Logged here are 7 films with (010) faces with their mean nearest-neighbour distance, minimum direct gap, surface energy and electron affinity, computed at the PBE level using GPAW 26.7.0.

```
crystal         crystal structure    film  mean nearest-neighbour distance (Å)  minimum direct gap (eV)  surface energy (J/m²)  electron affinity (eV)
Ba6SiGeI4(010)               Fdd2   7.1 Å                                3.289                     0.51                   0.24                    2.11
YScInN3(010)                 Imm2   9.5 Å                                2.274                     1.45                   0.88                    2.60
Sc2AlN3(010)                 Immm   8.9 Å                                2.127                     0.69                   1.02                    3.14
AlAgSeS(010)                   Cc   4.2 Å                                2.345                     2.97                   0.27                    3.49
Pb5Se2S3(010)                Immm   9.2 Å                                2.942                     0.87                   0.21                    3.63
AgBiS(010)                   Pnma   6.6 Å                                2.474                     0.73                   0.18                    4.30
Ta2O5(010)                   Cmmm  13.1 Å                                1.944                     1.96                   0.61                    4.65
```

There is a general tendency in the table for a larger mean nearest-neighbour distance to go with a lower surface energy, although it does not hold for every pair. Compare Ba6SiGeI4(010) and AgBiS(010). Although Ba6SiGeI4(010) has the larger mean nearest-neighbour distance (3.289 Å, with 2.474 Å for AgBiS(010)), its surface energy is higher, at 0.24 J/m² against 0.18 J/m². For mean nearest-neighbour distance, the extremes are Ba6SiGeI4(010) at 3.289 Å and Ta2O5(010) at 1.944 Å, the former being the largest and the latter the smallest in the set.